**Comparing density of states near the Fermi level and defect formation energy across point defects in crystals that contain germanium**

Below are 15 point defects in crystals that contain germanium. Their density of states near the Fermi level and defect formation energy come from calculations with PBE, run in VASP 6.6.1.

\begin{tabular}{lrrrr}
\hline
crystal & crystal structure & defect & DOS within 0.4 eV of the Fermi level (states/eV per atom) & defect formation energy (eV) \\
\hline
Si5Ge2C3 & P3m1 & C vacancy (site 2 of 3), cell of 29 atoms & 0.21 & -1.6 \\
Si7Ge & R3 & Ge-on-Si antisite (site 1 of 3), cell of 32 atoms & 0.12 & -1.3 \\
GeSn & zinc blende & Li interstitial, cell of 33 atoms & 0.13 & -0.2 \\
Hf3Ge2 & P4/mbm & B interstitial, cell of 31 atoms & 0.56 & -0.1 \\
Si3GeC2 & Pmm2 & Si vacancy (site 3 of 4), cell of 23 atoms & 0.18 & 0.3 \\
NiPtSiGe & Pm & Ni-on-Ge antisite (8-fold site), cell of 32 atoms & 0.38 & 0.9 \\
BaSrAl7Ge & P4mm & Al vacancy (site 4 of 5), cell of 29 atoms & 0.36 & 1.1 \\
W2SiGe & Pmm2 & W vacancy (next to 4 Ge and 2 Si), cell of 31 atoms & 0.45 & 1.3 \\
MnFe2Ge & R-3m & Mn vacancy, cell of 31 atoms & 0.86 & 1.5 \\
FeCu2GeS4 & I-42m & Ge vacancy, cell of 31 atoms & 0.48 & 1.8 \\
PdPtSiGe & Pmc2\_1 & Pd vacancy, cell of 31 atoms & 0.29 & 1.8 \\
W2MoSi4Ge2 & Cm & Si vacancy (next to 5 Ge and 5 W), cell of 26 atoms & 0.35 & 1.9 \\
Si4Ge3Sn & P3m1 & Ge interstitial, cell of 33 atoms & 0.15 & 2.0 \\
Si2GeSn & R3m & Si interstitial, cell of 29 atoms & 0.14 & 2.4 \\
Si6GeSnC6 & R3m & C vacancy (site 5 of 6), cell of 41 atoms & 0.19 & 3.1 \\
\hline
\end{tabular}

For the defect formation energy, the two ends of the range are the C vacancy in Si6GeSnC6 and the C vacancy in Si5Ge2C3. The C vacancy in Si6GeSnC6 sits at the top with 3.1 eV, and the C vacancy in Si5Ge2C3 sits at the bottom with −1.6 eV. We find no clear trend connecting density of states near the Fermi level and defect formation energy for these crystals. The defects are neutral. Their energies are for atoms exchanged with the pure elements.